**Table of electron affinity and ionisation energy for sheets that contain sulfur**

For each of 6 sheets that contain sulfur, the table gives the electron affinity and ionisation energy as calculated with optB88-vdW in Quantum ESPRESSO. Before the calculations reported here, each structure was relaxed using PBE+D3(BJ).

| crystal | form | electron affinity (eV) | ionisation energy (eV) |
|---|---|---|---|
| SnS2 | turned 180°, S over a deeper S | 5.56 | 6.915 |
| HfS2 | 3 layers | 5.42 | 6.556 |
| Sb2S3 | 2 layers | 5.32 | 5.851 |
| WMoSe2S2 | single layer | 4.00 | 5.723 |
| MoS2 | 2 layers | 4.49 | 5.688 |
| WS2 | turned 180°, S over a hollow | 4.12 | 5.545 |

A higher ionisation energy mostly goes with a larger electron affinity in these crystals. An exception is WMoSe2S2: its ionisation energy is higher than that of MoS2 (5.723 eV against 5.688 eV), yet its electron affinity is smaller (4.00 eV against 4.49 eV). The ionisation energy ranges from 5.545 eV for WS2 to 6.915 eV for SnS2.